Listed here are 10 crystals that contain lithium with their bulk modulus, Young's modulus and Poisson's ratio. The values were calculated with PBE+D3(BJ), using CP2K.

```
crystal,structure,bulk modulus (GPa),Young's modulus (GPa),Poisson's ratio
K3LiI4,Pm-3m,14.39,20,0.2724
KLi3I4,Pm-3m,19.18,30,0.2413
Ca2LiTl,Heusler,29.62,53,0.2033
Ca2LiIn,Heusler,30.23,53,0.2090
Li3Ag,I4/mmm,31.80,32,0.3319
LiPb,CsCl type,36.37,36,0.3347
LiIn2CuTe4,I-4,38.44,41,0.3202
LiAgTe,half-Heusler,45.34,36,0.3671
LiAgSe,half-Heusler,54.28,45,0.3609
LiAgS,half-Heusler,60.92,52,0.3578
```

In this table the highest Poisson's ratio belongs to LiAgTe (0.3671) and the lowest to Ca2LiTl (0.2033). As a rule, though not without exceptions, the crystals whose bulk modulus is higher also have the higher Poisson's ratio. One exception is Ca2LiTl: its bulk modulus of 29.62 GPa is higher than the 14.39 GPa of K3LiI4, but its Poisson's ratio, 0.2033, is lower than that of K3LiI4, 0.2724. The Poisson's ratio increases steadily along the series LiAgS 0.3578, LiAgSe 0.3609, LiAgTe 0.3671, in which one element is replaced by the next below it in its group.